Crystals of space group Immm: mean nearest-neighbour distance and band gap

For 9 crystals of space group Immm, we calculated the mean nearest-neighbour distance and band gap with rev-vdW-DF2 in CP2K, and the results are collected in the table below.

| crystal | mean nearest-neighbour distance (Å) | band gap (eV) |
|---|---|---|
| VW2Si6 | 2.58 | 0.000 |
| YIn2N3 | 2.35 | 0.221 |
| Hf3PbO8 | 2.08 | 1.092 |
| ZrHf4C5 | 2.32 | 0.000 |
| YSc2N3 | 2.27 | 0.000 |
| YGa2N3 | 2.15 | 0.697 |
| Ti2NbN3 | 2.12 | 0.000 |
| YAl2N3 | 2.08 | 1.320 |
| Li2PtO2 | 1.97 | 1.496 |

Moving down the group in the series YAl2N3 1.320 eV, YGa2N3 0.697 eV, YIn2N3 0.221 eV, the band gap falls at every step. With few exceptions, the mean nearest-neighbour distance is smaller where the band gap is larger. Exceptions do occur. YIn2N3 has a larger band gap than Ti2NbN3 (0.221 eV against 0.000 eV), yet its mean nearest-neighbour distance is larger (2.35 Å against 2.12 Å).